Below: Fermi velocity and density of states near the Fermi level for 9 crystals of space group R-3m, as calculated with PBEsol in GPAW. The calculations started from structures already relaxed with LDA. Mean atomic mass was not a result of the runs. It was worked out from each formula.

| crystal | mean Fermi velocity (×10⁵ m/s) | mean atomic mass (u) | DOS within 0.2 eV of the Fermi level (states/eV per atom) |
|---|---|---|---|
| NbCrN2 | 5.2 | 43 | 0.49 |
| W2N | 4.1 | 127 | 0.54 |
| MnNi | 2.9 | 57 | 1.56 |
| Ti2CN | 6.2 | 30 | 0.32 |
| NbRuN2 | 5.7 | 55 | 0.41 |
| TiMo | 4.3 | 72 | 1.17 |
| Si2CN | 11.1 | 21 | 0.15 |
| Fe3Rh | 3.7 | 68 | 0.91 |
| Mo2N | 4.2 | 69 | 0.56 |

The table showed a tendency for the density of states near the Fermi level to be lower in crystals whose Fermi velocity was higher. Against this tendency, the density of states near the Fermi level of TiMo (1.17 states/eV per atom) was higher than that of W2N (0.54 states/eV per atom), even though TiMo had the higher Fermi velocity (4.3 ×10⁵ m/s against 4.1 ×10⁵ m/s). The Fermi velocity ranged from 2.9 ×10⁵ m/s for MnNi up to 11.1 ×10⁵ m/s for Si2CN. For the 6 crystals that contain nitrogen, the mean Fermi velocity came to 6.1 ×10⁵ m/s. For the remaining crystals it came to 3.6 ×10⁵ m/s.